Density of states near the Fermi level and work function of films that contain iridium

This table holds the density of states near the Fermi level and work function of 6 films that contain iridium. The numbers come from optB88-vdW calculations run in SIESTA. Structure relaxation was a separate step. It used another method, PBEsol.

\begin{tabular}{lrrrr}
\hline
crystal & crystal structure & film & DOS within 0.2 eV of the Fermi level (states/eV per atom) & work function (eV) \\
\hline
CdCoIrSi(110) & P4mm & 8.0 Å & 0.7 & 4.7 \\
AgIrGe2(100) & Pmn2\_1 & 5.5 Å & 0.5 & 4.4 \\
Al3Cu2Ir(010) & Cmmm & 6.3 Å & 0.4 & 4.7 \\
LiIr3(100) & Imm2 & 8.0 Å & 0.9 & 4.2 \\
VIr3(100) & I4/mmm & 7.6 Å & 1.0 & 4.6 \\
PtIrSi2(010) & Pmc2\_1 & 6.0 Å & 0.4 & 3.7 \\
\hline
\end{tabular}

In this table, work function and density of states near the Fermi level show no clear relation.